The table lists Young's modulus, transverse speed of sound and lattice parameter a for 11 crystals of the Cu3Au type that contain lanthanum, calculated at the PBEsol level with Quantum ESPRESSO.

| crystal | Young's modulus (GPa) | transverse speed of sound (km/s) | a (Å) |
|---|---|---|---|
| La3In | 55.17 | 1.723 | 4.9643 |
| La3Pb | 63.16 | 1.722 | 4.9834 |
| LaIn3 | 84.11 | 2.076 | 4.7035 |
| La3Sn | 68.96 | 1.927 | 4.9448 |
| La3Y | 50.21 | 1.798 | 5.1196 |
| CaLa3 | 37.70 | 1.670 | 5.2106 |
| LaTl3 | 64.76 | 1.476 | 4.7871 |
| LaSn3 | 83.87 | 2.054 | 4.7306 |
| LaY3 | 50.22 | 1.924 | 5.0331 |
| LiLa3 | 27.20 | 1.347 | 5.0062 |
| SrLa3 | 34.98 | 1.578 | 5.3029 |

The Young's modulus tends to follow the transverse speed of sound: a higher transverse speed of sound usually comes with a higher Young's modulus. La3Y and LaTl3 go against this tendency: La3Y has the higher transverse speed of sound (1.798 km/s against 1.476 km/s), yet its Young's modulus is lower (50.21 GPa against 64.76 GPa).